### Electron affinity, band gap and ionisation energy computed for films with (11-20) faces

Here are 7 films with (11-20) faces with their electron affinity, band gap and ionisation energy. The values were calculated with rSCAN, using VASP. The structures were not relaxed with the same method. That step had been done with r2SCAN beforehand.

| crystal | crystal structure | film | electron affinity (eV) | band gap (eV) | ionisation energy (eV) |
|---|---|---|---|---|---|
| Ca2BrN(11-20) | R-3m | 5.5 Å | 2.194 | 0.80 | 3.0 |
| NaSbO3(11-20) | R-3 | 10.7 Å | 4.739 | 2.66 | 7.4 |
| B2PN(11-20) | R3m | 7.2 Å | 4.731 | 0.53 | 5.3 |
| NaYS2(11-20) | R-3m | 3.9 Å | 2.379 | 3.53 | 5.9 |
| GaInP2(11-20) | R3m | 8.0 Å | 3.981 | 1.62 | 5.6 |
| HgCdTe2(11-20) | P3m1 | 11.5 Å | 4.219 | 1.21 | 5.4 |
| NaBiS2(11-20) | R-3m | 12.2 Å | 3.026 | 2.00 | 5.0 |

There is a tendency for a larger band gap to go with a higher ionisation energy. It is a tendency, not a strict rule. An example that does not fit is NaBiS2(11-20), whose band gap of 2.00 eV is larger than the 1.21 eV of HgCdTe2(11-20), while its ionisation energy, at 5.0 eV, is lower than the 5.4 eV of HgCdTe2(11-20). The band gap is largest for NaYS2(11-20) (3.53 eV) and smallest for B2PN(11-20) (0.53 eV). Averaged over the 3 crystals that contain sodium, the band gap is 2.73 eV. For the remaining crystals the mean is 1.04 eV.